The following table gives birefringence, refractive index and band gap for 10 crystals that contain oxygen. Each value is a calculated one. The method is PBEsol+D3(BJ), and the program is VASP 6.6.1. A separate relaxation with r2SCAN gave the crystal structures used here.

```
crystal                    birefringence, extraordinary less ordinary index  long-wavelength refractive index  band gap (eV)
AlCuO2 (P6_3/mmc)                                                    −0.347                             2.383          1.956
SrBi2O6 (P-31m)                                                      −0.316                             2.075          1.319
KBrO3 (R3m)                                                          −0.137                             1.710          3.747
K2BrClO6 (R3m)                                                       −0.133                             1.630          4.392
Al3InO6 (R-3)                                                        −0.105                             1.866          3.774
Al3GaO6 (R-3)                                                        −0.079                             1.832          4.862
Al2O3 (R-3c)                                                         −0.009                             1.804          6.145
MgAl2O4 (spinel)                                                      0.000                             1.754          5.287
SrSiO3 (cubic perovskite)                                             0.000                             1.994          2.873
Ca2SiO4 (I4/mmm)                                                      0.006                             1.948          4.243
```

The band gap ranges from 1.319 eV for SrBi2O6 to 6.145 eV for Al2O3. The band gap and the refractive index tend to move in opposite directions. A larger band gap usually goes with a lower refractive index. Al3GaO6 and KBrO3 break the pattern. The band gap is 4.862 eV for Al3GaO6 and 3.747 eV for KBrO3. The refractive index is 1.832 for Al3GaO6 and 1.710 for KBrO3, so that of Al3GaO6 is higher.